Table of maximum shift of a host atom, defect formation energy and maximum gap near the Fermi level for point defects in crystals that contain oxygen

This section collects maximum shift of a host atom, defect formation energy and maximum gap near the Fermi level for 7 point defects in crystals that contain oxygen. All values are my own r2SCAN+D3(BJ) results from the unnamed code.

```
crystal     crystal structure                                               defect  max. shift of a host atom (Å)  defect formation energy (eV)  max. gap near the Fermi level (eV)
Ga4InCu3O8               Pmm2           Cu vacancy (site 2 of 3), cell of 31 atoms                           0.53                         0.562                                 0.5
AlIn2Cu3O6               C2/m  O vacancy (next to 1 Al and 1 Cu), cell of 35 atoms                           0.35                         4.418                                 1.7
AgCNO                    Cmcm                    Ag interstitial, cell of 33 atoms                           1.48                         2.094                                 1.8
CaGa2O4                spinel                         Ca vacancy, cell of 27 atoms                           0.11                         9.389                                 2.3
AlGaO3                    R32            O vacancy (site 2 of 2), cell of 39 atoms                           0.12                         6.866                                 3.2
ZnCdC2O6                  R-3                          O vacancy, cell of 39 atoms                           0.53                         4.619                                 3.5
Si3SnO8                  Immm           Si vacancy (site 1 of 2), cell of 47 atoms                           0.24                        14.107                                 4.4
```

The maximum gap near the Fermi level is largest for the Si vacancy in Si3SnO8 and smallest for the Cu vacancy in Ga4InCu3O8. As a rule, a higher defect formation energy goes with a larger maximum gap near the Fermi level in this table, with some exceptions. The tendency does not hold for the Ca vacancy in CaGa2O4 and the O vacancy in ZnCdC2O6. Although the Ca vacancy in CaGa2O4 has the higher defect formation energy, 9.389 eV compared with 4.619 eV, its maximum gap near the Fermi level of 2.3 eV is smaller than the 3.5 eV of the O vacancy in ZnCdC2O6.

I treat the defects as neutral and give their energies for atoms exchanged with the pure elements.